**Calculated band gap and electron affinity for films with (11-20) faces**

For 6 films with (11-20) faces, the band gap and electron affinity were calculated with PBE using GPAW with local orbitals, and the table gives the results. Before these calculations, all structures had been relaxed with r2SCAN.

```
crystal            crystal structure             film  band gap (eV)  electron affinity (eV)
MgGeN2(11-20)                    R3m            4.8 Å          0.659                    4.45
ZnCd2TeSe2(11-20)               P3m1            6.6 Å          1.581                    3.90
CaCd2P2(11-20)                 P-3m1            8.6 Å          0.756                    3.60
SrGaSiH(11-20)                  P3m1            8.4 Å          0.549                    3.36
Si3Ge(11-20)                     R3m  7.8 Å, H-capped          1.281                    3.29
Ba2PCl(11-20)                   R-3m            9.2 Å          1.208                    1.79
```

Across the table, the electron affinity says little about the band gap. Of all entries, ZnCd2TeSe2(11-20) reaches the largest band gap (1.581 eV) and SrGaSiH(11-20) the smallest (0.549 eV).